**Results for crystals of space group Im-3m that contain fluorine: band gap on the k-point mesh and net spin moment per atom**

Runs in VASP 6.6.1 with r2SCAN gave the band gap on the k-point mesh and net spin moment per atom of the 11 crystals of space group Im-3m that contain fluorine listed in the table. The calculations started from structures already relaxed with PBE+U. Gaps under 0.1 eV are given as zero.

| crystal | gap on the k-point mesh (eV) | net moment per atom (μB) |
|---|---|---|
| Cs4Co3NiF12 | 1.92 | 0.1 |
| K4Fe3NiF12 | 0.33 | 0.1 |
| K4MgNi3F12 | 2.80 | 0.1 |
| Na4Mn3ZnF12 | 1.46 | 0.2 |
| K4Mn3ZnF12 | 2.52 | 0.2 |
| Rb4Mn3ZnF12 | 2.81 | 0.2 |
| Na4MnCu3F12 | 0.00 | 0.3 |
| Ni3BiF12 | 0.00 | 0.4 |
| Cs4Fe3NiF12 | 0.46 | 0.5 |
| Mn3BiF12 | 0.00 | 0.8 |
| Mn3IrF12 | 0.00 | 0.8 |

In most cases, a crystal with a larger band gap on the k-point mesh showed a smaller net spin moment per atom. Against this tendency, the net spin moment per atom of K4Mn3ZnF12 (0.2 μB) was larger than that of K4Fe3NiF12 (0.1 μB), even though K4Mn3ZnF12 had the larger band gap on the k-point mesh (2.52 eV against 0.33 eV). With one element replaced by the next one down its group, the band gap on the k-point mesh went up each time (Na4Mn3ZnF12 1.46 eV, K4Mn3ZnF12 2.52 eV, Rb4Mn3ZnF12 2.81 eV).